Below we give the band gaps for 6 crystals that contain tungsten, as calculated with mTASK in VASP 6.6.1. A preceding relaxation with HSE06 provides the crystal structures used here. We obtain the mean atomic mass from the chemical formula, not from the calculations.

\begin{tabular}{lrrr}
\hline
crystal & structure & mean atomic mass (u) & band gap (eV) \\
\hline
MgWO4 & P2/c & 45.4 & 4.5 \\
MgMnW2O8 & P-1 & 47.9 & 2.7 \\
MgMnW2O8 & P2 & 47.9 & 2.6 \\
MnWO4 & P2/c & 50.5 & 2.4 \\
WO3 & P6/mmm & 58.0 & 1.4 \\
W3MoO12 & I4mm & 52.5 & 1.1 \\
\hline
\end{tabular}

With 4.5 eV, MgWO4 reaches the largest band gap of the set. W3MoO12 marks the other end with 1.1 eV. A larger band gap mostly goes with a lower mean atomic mass in this set.

The trend does not hold for WO3 and W3MoO12. Although the band gap of WO3 is larger (1.4 eV against 1.1 eV), its mean atomic mass is higher (58.0 u against 52.5 u). We split the table into the 3 crystals that contain magnesium and the others. Their mean band gap is 3.3 eV and 1.6 eV, respectively.